We worked through 12 sulfur-doped crystals that contain nitrogen in Quantum ESPRESSO, computing the density of states near the Fermi level and substitution energy of each with PBE, and the results went into the table below.

```
crystal  crystal structure                     defect  DOS within 0.4 eV of the Fermi level (states/eV per atom)  substitution energy (eV)
In3AsPN               P3m1  S-doped, cell of 24 atoms                                                       0.10                    -2.635
Ga2PN                 P3m1  S-doped, cell of 36 atoms                                                       0.06                    -1.260
AlGaPN                Pmm2  S-doped, cell of 32 atoms                                                       0.07                    -0.835
MgSnN2               P-6m2  S-doped, cell of 32 atoms                                                       0.05                    -0.516
TaW2N3               P-6m2  S-doped, cell of 24 atoms                                                       0.41                     1.592
Zr2CN               P4/mmm  S-doped, cell of 32 atoms                                                       0.26                     1.628
Hf5C2N3               C2/m  S-doped, cell of 30 atoms                                                       0.24                     2.273
Ti2NbN3              P-3m1  S-doped, cell of 24 atoms                                                       0.43                     2.340
Ta2NbN3              P-6m2  S-doped, cell of 24 atoms                                                       0.11                     2.391
Hf3TiN4               R-3m  S-doped, cell of 32 atoms                                                       0.34                     3.002
NbN              NiAs type  S-doped, cell of 36 atoms                                                       0.23                     3.083
Ta5NbN3                 Cm  S-doped, cell of 27 atoms                                                       0.46                     3.425
```

S-doped Ta5NbN3 stood out with the highest substitution energy of the set, 3.425 eV, and S-doped In3AsPN with the lowest substitution energy, -2.635 eV. Crystals whose density of states near the Fermi level was higher usually had a substitution energy that was higher as well, with some exceptions. One exception was S-doped TaW2N3 against S-doped Ta2NbN3. S-doped TaW2N3 had the higher density of states near the Fermi level (0.41 states/eV per atom against 0.11 states/eV per atom), yet its substitution energy was lower, 1.592 eV against 2.391 eV. We grouped together the 3 crystals that contain phosphorus. Their substitution energy averaged -1.577 eV, while the other crystals averaged 2.135 eV. For the defects, we used neutral charge states and energies relative to the pure elements, with which atoms were exchanged.